For 13 chlorine-doped crystals, the table gives the maximum gap near the Fermi level, change in volume per atom and distance to the site's neighbours as obtained from rVV10 calculations carried out with the unnamed plane-wave code.

```
crystal,crystal structure,defect,max. gap near the Fermi level (eV),change in volume (%),mean distance to neighbours (Å)
GaInSeS,P-6m2,"Cl-doped, cell of 32 atoms",0.37,0.122,2.6148
WTeSe,P6_3mc,"Cl-doped, cell of 24 atoms",0.58,-0.584,2.5792
Pt2Sn3S10,C2/m,"Cl-doped, cell of 45 atoms",0.78,-0.081,2.8009
SnS,Pnma,"Cl-doped, +2.4% biaxial strain in the (100) plane, cell of 32 atoms",1.01,0.276,2.9720
WMoSe2S2,Pm,"Cl-doped, cell of 24 atoms",0.60,-0.257,2.5703
WTe2,P6_3/mmc,"Cl-doped, cell of 24 atoms",0.26,-1.328,2.5416
Ge7SnSe8,Cm,"Cl-doped, cell of 32 atoms",0.73,-0.622,2.8960
GeBi4Te7,P-3m1,"Cl-doped, cell of 36 atoms",0.42,0.115,3.0513
Sb2TeSe2,R3m,"Cl-doped, cell of 35 atoms",0.28,1.004,3.1620
GeAs2Te4,R-3m,"Cl-doped, cell of 28 atoms",0.27,0.462,3.0885
W2Se3S,P3m1,"Cl-doped, cell of 24 atoms",0.61,0.266,2.5750
MoSeS,P-6m2,"Cl-doped, cell of 24 atoms",0.62,-1.180,2.5261
YSiTe3,P-31m,"Cl-doped, cell of 30 atoms",0.71,-1.178,2.7255
```

If the crystals are compared in pairs, the one with the larger change in volume per atom mostly has the larger distance to the site's neighbours too. The trend does not hold for Cl-doped W2Se3S and Cl-doped Ge7SnSe8. With 0.266 %, Cl-doped W2Se3S has the larger change in volume per atom (against -0.622 % for Cl-doped Ge7SnSe8), but its distance to the site's neighbours is smaller: 2.5750 Å against 2.8960 Å. The 3 crystals that contain germanium have a mean distance to the site's neighbours of 3.0119 Å, compared with 2.7067 Å for the rest. The distance to the site's neighbours ranges from 2.5261 Å for Cl-doped MoSeS to 3.1620 Å for Cl-doped Sb2TeSe2.